Here we have 13 crystals of space group P4/mmm that contain nickel. For each one the table gives the longitudinal speed of sound, maximum zone-centre phonon frequency without LO shift and elastic constant C12. These are calculated values, from EAM runs in LAMMPS.

| crystal | longitudinal speed of sound (km/s) | max. phonon at Γ, no LO shift (cm⁻¹) | C12 (GPa) |
|---|---|---|---|
| AlFeNi6 | 5.326 | 346 | 56 |
| Fe6CoNi | 5.686 | 315 | 64 |
| Fe3Co4Ni5 | 5.296 | 311 | 144 |
| FeCo2Ni | 5.251 | 310 | 145 |
| Fe2Ni9Pt | 5.111 | 309 | 150 |
| Co9Ni2Pt | 5.047 | 309 | 159 |
| Fe4CoNi5 | 5.139 | 305 | 44 |
| Co6NiPt | 4.861 | 303 | 161 |
| Fe3Ni4Pt | 4.719 | 302 | 64 |
| Co5Ni2Pt3 | 4.505 | 299 | 133 |
| FeCoNiPt | 4.345 | 296 | 140 |
| NiCu2Pt | 4.375 | 278 | 172 |
| FeNiPd2 | 4.793 | 249 | 142 |

For AlFeNi6 the maximum zone-centre phonon frequency without LO shift is 346 cm⁻¹. No crystal in the table goes above that. For FeNiPd2 it is 249 cm⁻¹, and none goes below. Now compare maximum zone-centre phonon frequency without LO shift and longitudinal speed of sound. Crystals with a higher maximum zone-centre phonon frequency without LO shift mostly have a higher longitudinal speed of sound as well. This is a tendency, not a strict rule. The trend does not hold for every pair. Compare Co5Ni2Pt3 with FeNiPd2. The maximum zone-centre phonon frequency without LO shift of Co5Ni2Pt3 is 299 cm⁻¹, that of FeNiPd2 is 249 cm⁻¹. But the longitudinal speed of sound of Co5Ni2Pt3 is lower, at 4.505 km/s against 4.793 km/s.